### Crystals that contain boron: band gap and effective hole mass

Calculated band gap and effective hole mass are tabulated for 7 crystals that contain boron. Calculations were done with r2SCAN+rVV10 in VASP 6.6.1. The geometries used here come from an earlier relaxation with rev-vdW-DF2. The mean atomic mass column is fixed by composition and is not a result of the calculations.

```
crystal            band gap (eV)  hole mass (mₑ)  mean atomic mass (u)
B2SeC (R3m)                0.780           0.345                    28
AlGaBN3 (Cmcm)             2.762           0.924                    25
AlGa2B3N6 (R3)             2.668           1.139                    24
YAlBN3 (Cmcm)              0.972           0.868                    28
AlInBN3 (Cmcm)             1.544           0.889                    32
BSbN2 (P-3m1)              1.721           0.588                    40
InB2N3 (P6_3/mcm)          2.647           1.091                    30
```

A tendency is seen: as the effective hole mass rises, the band gap mostly rises with it. The trend is not followed by AlGa2B3N6 and AlGaBN3. The effective hole mass of AlGa2B3N6 is larger (1.139 mₑ, against 0.924 mₑ for AlGaBN3), while the band gap of AlGa2B3N6, at 2.668 eV, is smaller than the 2.762 eV of AlGaBN3. The band gap ranges from 0.780 eV for B2SeC to 2.762 eV for AlGaBN3.